The table lists the density and formation energy of 15 crystals of space group Pmm2. All values were calculated with revTPSS in VASP.

| crystal | density (g/cm³) | formation energy (eV/atom) |
|---|---|---|
| VWC2 | 11.005 | −0.21 |
| VCd2SbAs4 | 5.396 | 0.13 |
| CaCdAsBr | 3.601 | −0.85 |
| MgCdSnO3 | 4.834 | −1.51 |
| Ti2PdPtSiGe | 8.163 | −0.74 |
| TaCd2SbAs4 | 6.092 | 0.16 |
| ZnCdSnO3 | 5.528 | −1.08 |
| WMoN2 | 12.613 | −0.25 |
| PtIrW2 | 21.242 | −0.29 |
| In4SbAs2P | 5.374 | −0.12 |
| NbCd2SbAs4 | 5.438 | 0.14 |
| NbWC2 | 11.407 | −0.20 |
| In4BiSbP2 | 5.703 | 0.01 |
| ZrWC2 | 10.595 | −0.13 |
| LiScTeS | 3.934 | −1.38 |

The highest formation energy belongs to TaCd2SbAs4, at 0.16 eV/atom. The lowest formation energy belongs to MgCdSnO3, at −1.51 eV/atom. In this table the density and the formation energy show no clear relation. The density is almost equal for ZnCdSnO3 (5.528 g/cm³) and NbCd2SbAs4 (5.438 g/cm³). The formation energy is not: −1.08 eV/atom against 0.14 eV/atom. Not every crystal here has been made. Calculations of this kind cannot tell which ones can be.